The table holds calculated ionisation energy and electron affinity for 9 films that contain platinum. All runs used PBEsol in VASP.

| crystal | crystal structure | film | ionisation energy (eV) | electron affinity (eV) |
|---|---|---|---|---|
| TiPtGe(110) | half-Heusler | 10.5 Å | 4.3 | 4.2 |
| ZrPtGe(110) | half-Heusler | 8.7 Å | 4.0 | 3.9 |
| PtS(101) | – | 9 Å, S at the surface | 5.4 | 5.1 |
| PtSnTe4(110) | – | 11 Å, Pt at the surface | 4.8 | 4.8 |
| ZrPtSi(110) | half-Heusler | 10.7 Å | 3.9 | 3.8 |
| Ti2Pt2SiGe(11-20) | R3m | 8.3 Å | 4.3 | 4.2 |
| Y2PdPtBi2(11-20) | R3m | 4.7 Å | 3.6 | 3.5 |
| Ti2NiPtGe2(11-20) | R3m | 8.1 Å | 4.2 | 4.1 |
| Ca2PtO4(100) | Pbam | 8.6 Å | 4.1 | 3.8 |

Where the electron affinity is larger, the ionisation energy is usually higher too. ZrPtGe(110) and Ca2PtO4(100) do not fit the tendency. With 3.9 eV against 3.8 eV, ZrPtGe(110) has the larger electron affinity, while its ionisation energy of 4.0 eV is lower than the 4.1 eV of Ca2PtO4(100).